### A table of effective electron mass, volume per atom, lattice parameter c and effective hole mass for crystals of space group R32 that contain oxygen

Here are the effective electron mass, volume per atom, lattice parameter c and effective hole mass I calculated for 7 crystals of space group R32 that contain oxygen, using r2SCAN+rVV10 as implemented in the unnamed plane-wave code.

```
crystal	electron mass (mₑ)	volume per atom (Å³)	c (Å)	hole mass (mₑ)
MgHfAl2O6	0.55	9.3	12.43	0.841
CaHfAl2O6	0.82	9.7	12.48	0.954
HfAl2PbO6	0.95	10.3	12.86	1.261
BaHfAl2O6	0.61	10.7	13.09	1.049
GeSnO3	0.25	12.3	13.87	0.325
PbGeO3	0.42	12.8	13.82	0.724
BaGeO3	0.39	13.9	13.41	2.018
```

The largest volume per atom belongs to BaGeO3 and the smallest volume per atom belongs to MgHfAl2O6, with values of 13.9 Å³ and 9.3 Å³. The volume per atom and the lattice parameter c broadly go together here, so that a larger volume per atom usually comes with a larger lattice parameter c.

BaGeO3 and GeSnO3 go against the trend. With a volume per atom of 13.9 Å³, BaGeO3 lies above GeSnO3 at 12.3 Å³, while its lattice parameter c is smaller, at 13.41 Å against 13.87 Å. Among the crystals that contain germanium, of which there are 3, the mean volume per atom comes to 13.0 Å³. The other crystals have a mean of 10.0 Å³.